Crystals that contain aluminium: formation energy, density and mean nearest-neighbour distance

The table lists formation energy, density and mean nearest-neighbour distance for 10 crystals that contain aluminium, calculated with revPBE+D3(BJ) in CP2K.

| crystal | formation energy (eV/atom) | density (g/cm³) | mean nearest-neighbour distance (Å) |
|---|---|---|---|
| AlB6P7 (R3m) | -0.391 | 3.02 | 1.96 |
| Al3SbPN (P3m1) | -0.247 | 3.74 | 2.16 |
| Al2InAsP2 (P3m1) | -0.334 | 3.80 | 2.40 |
| AlGa6P7 (R3m) | -0.429 | 3.95 | 2.34 |
| AlGa3In2P6 (Cm) | -0.343 | 4.17 | 2.37 |
| Al3Sb3As4N2 (P3m1) | 0.150 | 5.00 | 2.32 |
| Al3In3As4N2 (P3m1) | -0.085 | 5.03 | 2.28 |
| AlInSe3 (P6_3/mmc) | -0.534 | 5.31 | 2.54 |
| AlGaIn2Se6 (P-6m2) | -0.470 | 5.49 | 2.56 |
| AlInBiAs (Pm) | -0.002 | 6.01 | 2.59 |

Where the density is higher, the mean nearest-neighbour distance is usually larger too. Al3In3As4N2 and Al2InAsP2 do not follow this tendency. Al3In3As4N2 has the higher density (5.03 g/cm³ against 3.80 g/cm³), but its mean nearest-neighbour distance is smaller (2.28 Å against 2.40 Å).